**Films with (110) faces compared by electron affinity and band gap**

Calculations with PBEsol+D3(BJ), run in GPAW, provide the electron affinity and band gap of the 11 films with (110) faces in the table below. Before these calculations, the crystal structures were relaxed with r2SCAN.

```
crystal       crystal structure    film  electron affinity (eV)  band gap (eV)
HgS(110)            zinc blende  10.4 Å                     5.0           0.53
CdGeAs2(110)              I-42d   4.2 Å                     4.3           0.93
Ga2SeS(110)              Pmn2_1  10.4 Å                     4.2           1.42
GaAs(110)           zinc blende  10.1 Å                     4.1           0.78
InSb(110)           zinc blende  13.8 Å                     4.1           0.47
CuBr(110)           zinc blende  10.1 Å                     4.0           1.01
GaSb(110)           zinc blende  10.8 Å                     4.0           0.47
MgTe(110)             rock salt   4.2 Å                     3.4           1.54
Li2SiO3(110)             Cmc2_1   4.7 Å                     1.6           3.93
Rb2SiF6(110)              Fm-3m  11.9 Å                     1.3           6.66
CsKF2(110)               P4/mmm  11.4 Å                     0.7           4.55
```

When we move to crystals whose band gap is larger, the electron affinity mostly becomes smaller. The tendency does not hold for CdGeAs2(110) and GaSb(110). Although CdGeAs2(110) has a larger band gap (0.93 eV against 0.47 eV), its electron affinity is larger than that of GaSb(110) (4.3 eV against 4.0 eV).